This section reports the lattice parameter a and effective hole mass of 11 crystals with the zinc-blende structure. The values were computed at the TPSS level using VASP.

| crystal | a (Å) | hole mass (mₑ) |
|---|---|---|
| BN | 3.625 | 0.519 |
| GaN | 4.531 | 0.322 |
| BAs | 4.809 | 0.228 |
| ZnS | 5.430 | 0.378 |
| AlP | 5.491 | 0.364 |
| ZnSe | 5.685 | 0.246 |
| AlAs | 5.708 | 0.250 |
| GaAs | 5.713 | 0.067 |
| CdS | 5.935 | 0.319 |
| InP | 5.951 | 0.117 |
| CdSe | 6.201 | 0.183 |

The effective hole mass ranges from 0.067 mₑ for GaAs to 0.519 mₑ for BN. In general, the lattice parameter a falls as the effective hole mass rises, though not in every case. The tendency does not hold for CdS and BAs. Of the two, CdS has the larger effective hole mass, at 0.319 mₑ compared with 0.228 mₑ. Its lattice parameter a, however, is larger: 5.935 Å compared with 4.809 Å. GaN and CdS have nearly the same effective hole mass, at 0.322 mₑ and 0.319 mₑ. Their lattice parameters a, however, differ clearly: 4.531 Å and 5.935 Å.